The table below lists the mean nearest-neighbour distance and band gap of 8 crystals that contain yttrium. I calculated all values with HSEsol in the unnamed plane-wave code.

| crystal | structure | mean nearest-neighbour distance (Å) | band gap (eV) |
|---|---|---|---|
| YIn3O6 | R3 | 2.12 | 3.63 |
| YInO3 | R3c | 2.13 | 4.33 |
| Y3InO6 | R3 | 2.17 | 5.30 |
| Y2O3 | R-3c | 2.22 | 6.00 |
| Y3CuN | Pm-3m | 2.55 | 0.00 |
| Y3ZnN | Pm-3m | 2.56 | 0.00 |
| Y3CdN | Pm-3m | 2.59 | 0.00 |
| Y3MgN | Pm-3m | 2.62 | 0.00 |

A larger band gap tends to come with a smaller mean nearest-neighbour distance here, although the pattern is not strict. Among the exceptions I count Y2O3 and YIn3O6. Here the crystal with the larger band gap, Y2O3 (6.00 eV against 3.63 eV), has the larger mean nearest-neighbour distance (2.22 Å against 2.12 Å). The largest mean nearest-neighbour distance in the table belongs to Y3MgN (2.62 Å), the smallest to YIn3O6 (2.12 Å).